The table below lists the volume per atom and elastic constant C12 of 7 crystals that contain ruthenium, all calculated with GFN1-xTB in tblite 0.8.0.

| crystal | structure | volume per atom (Å³) | C12 (GPa) |
|---|---|---|---|
| NbRu11 | R32 | 14.3 | 119.18 |
| NbRu3O8 | R-3 | 9.9 | 116.90 |
| Ru11W | R32 | 14.3 | 127.30 |
| TaRu11 | R32 | 14.1 | 134.00 |
| RuO2 | rutile | 10.6 | 148.92 |
| RuO2 | Pa-3 | 9.7 | 134.66 |
| NiRu7 | Im-3m | 14.7 | 247.10 |

Among these crystals, NiRu7 has the largest volume per atom, at 14.7 Å³, while RuO2 (Pa-3) has the smallest, at 9.7 Å³. Within this table, the elastic constant C12 and the volume per atom show no clear relation to each other.